Band gap and minimum optical phonon frequency of crystals that contain magnesium

For 7 crystals that contain magnesium, the table gives band gap and minimum optical phonon frequency as calculated with PBE in VASP. Unlike the other columns, the mean atomic mass comes from the formula, not from the calculations.

| crystal | structure | band gap (eV) | mean atomic mass (u) | min. optical phonon at Γ (cm⁻¹) |
|---|---|---|---|---|
| Mg3SnO4 | Cmmm | 0.56 | 32.0 | 64.5 |
| MgSb2O6 | P-42_1m | 0.00 | 40.4 | 103.7 |
| Mg2Sn | antifluorite | 0.00 | 55.8 | 183.8 |
| MgSnP2 | P3m1 | 0.00 | 51.2 | 65.8 |
| RbMg2AsS | I-4m2 | 0.85 | 48.2 | 46.2 |
| MgMnO2 | Cm | 0.37 | 27.8 | 128.3 |
| Mg4HgTe5 | Imm2 | 1.33 | 93.6 | 23.8 |

On the whole, the crystals with a larger band gap are those with a lower minimum optical phonon frequency, with some exceptions. MgMnO2 runs against this: its band gap is larger than that of MgSnP2 (0.37 eV against 0.00 eV), yet its minimum optical phonon frequency, 128.3 cm⁻¹, is higher than the 65.8 cm⁻¹ of MgSnP2.

Measured band gaps are usually larger than those calculated with PBE.